r2SCAN calculations in VASP give the maximum gap near the Fermi level, distance to the site's neighbours and change in volume per atom shown below for 11 sulfur-doped crystals.

| crystal | crystal structure | defect | max. gap near the Fermi level (eV) | mean distance to neighbours (Å) | change in volume (%) |
|---|---|---|---|---|---|
| Mg4AsBr3Cl2 | P-62m | S-doped, cell of 30 atoms | 1.4 | 2.39 | 0.499 |
| ZrSe2 | Pca2_1 | S-doped, cell of 24 atoms | 0.9 | 2.72 | -1.001 |
| CuCl | zinc blende | S-doped, cell of 32 atoms | 1.1 | 2.15 | -0.150 |
| RbBr | rock salt | S-doped, cell of 32 atoms | 3.8 | 3.44 | -0.255 |
| PbClF | P4/nmm | S-doped, cell of 24 atoms | 2.3 | 3.31 | 0.377 |
| Al4AsP3 | Pm | S-doped, cell of 32 atoms | 2.0 | 2.45 | -0.087 |
| Sc5AlN6 | P2/m | S-doped, cell of 24 atoms | 0.5 | 2.40 | 4.379 |
| AlGa2AsP2 | P3m1 | S-doped, cell of 24 atoms | 1.3 | 2.47 | 0.794 |
| BaIF | P4/nmm | S-doped, cell of 24 atoms | 3.2 | 2.95 | 3.610 |
| Ca3AsCl3 | Pm-3m | S-doped, cell of 28 atoms | 2.3 | 2.74 | -0.014 |
| AlGa4As5 | I-4 | S-doped, cell of 30 atoms | 1.2 | 2.48 | 0.603 |

Values of maximum gap near the Fermi level run from 0.5 eV (S-doped Sc5AlN6) up to 3.8 eV (S-doped RbBr). Where the maximum gap near the Fermi level is larger, the distance to the site's neighbours is usually larger too.

One case against the tendency is S-doped Mg4AsBr3Cl2 versus S-doped ZrSe2: maximum gap near the Fermi level 1.4 eV against 0.9 eV, but distance to the site's neighbours 2.39 Å against 2.72 Å, so the distance to the site's neighbours of S-doped Mg4AsBr3Cl2 is smaller. In a further exception, the maximum gap near the Fermi level of S-doped CuCl is larger than that of S-doped Sc5AlN6, 1.1 eV against 0.5 eV, while its distance to the site's neighbours is smaller, 2.15 Å against 2.40 Å. The 4 crystals that contain aluminium have a mean maximum gap near the Fermi level of 1.2 eV, the others one of 2.1 eV.